**Density of states near the Fermi level, change in volume per atom and distance to the site's neighbours for point defects in crystals that contain iridium**

The table below lists the density of states near the Fermi level, change in volume per atom and distance to the site's neighbours of 8 point defects in crystals that contain iridium, all calculated with r2SCAN+rVV10 in the unnamed code.

| crystal | crystal structure | defect | DOS within 0.4 eV of the Fermi level (states/eV per atom) | change in volume (%) | mean distance to neighbours (Å) |
|---|---|---|---|---|---|
| NiIr2RuSi8 | Cmmm | Ga-doped, cell of 24 atoms | 0.3 | 1.5 | 2.58 |
| Ni3IrSi3Ge | Pm | 8.33% Sb | 0.3 | 2.5 | 2.61 |
| V3Ir | Pm-3n | 12.5% Pt | 0.8 | 0.2 | 2.67 |
| VIr3 | Cu3Au type | Pt-doped, cell of 32 atoms | 0.6 | 0.2 | 2.70 |
| Ir5Sn7 | I4mm | Ru-doped, cell of 36 atoms | 0.4 | -0.2 | 2.73 |
| La8Pt5Ir | I-4 | 6.25% Hf | 0.8 | -1.0 | 2.76 |
| Nb3Ir | Pm-3n | Co-doped, cell of 32 atoms | 0.7 | -0.6 | 2.85 |
| NbIr | P4/mmm | Hf-doped, cell of 32 atoms | 0.8 | 0.6 | 2.86 |

If we order the crystals by density of states near the Fermi level, the distance to the site's neighbours mostly increases along the list as well. A case that runs against it is V3Ir with 12.5% Pt, whose density of states near the Fermi level of 0.8 states/eV per atom exceeds the 0.4 states/eV per atom of Ru-doped Ir5Sn7, while its distance to the site's neighbours of 2.67 Å is smaller than the value for Ru-doped Ir5Sn7, 2.73 Å.